Survey of Young's modulus, Grüneisen parameter, volume per atom and heat capacity at 300 K in crystals that contain indium

The table lists the Young's modulus, Grüneisen parameter, volume per atom and heat capacity at 300 K of 7 crystals that contain indium, calculated with PET-OMAD-S in UPET 0.3.1.

| crystal | Young's modulus (GPa) | Grüneisen parameter at 300 K | volume per atom (Å³) | isobaric heat capacity at 300 K (J/(K·mol of atoms)) |
|---|---|---|---|---|
| InHO2 (Pmn2_1) | 172 | 1.129 | 9.937 | 15.54 |
| ScIn3N4 (Pm-3m) | 271 | 2.032 | 12.268 | 21.19 |
| Li3In2 (R-3m) | 53 | 1.391 | 18.422 | 23.49 |
| Al3In (Cu3Au type) | 46 | 0.223 | 18.623 | 23.83 |
| Ga3InP4 (I-42m) | 99 | 0.618 | 21.338 | 22.24 |
| AlGa2InAs4 (I-42m) | 82 | 0.593 | 24.067 | 23.26 |
| AlIn2Sb3 (P3m1) | 61 | 0.944 | 32.664 | 23.93 |

AlIn2Sb3 shows the largest volume per atom of the set, 32.664 Å³, and InHO2 the smallest, 9.937 Å³. A higher heat capacity at 300 K generally goes with a larger volume per atom.

The trend does not hold for Li3In2 against Ga3InP4. Although Li3In2 has a higher heat capacity at 300 K, 23.49 J/(K·mol of atoms) compared with 22.24 J/(K·mol of atoms), its volume per atom of 18.422 Å³ is smaller than the 21.338 Å³ of Ga3InP4. The 3 crystals that contain aluminium have a mean volume per atom of 25.118 Å³, against 15.491 Å³ for the others.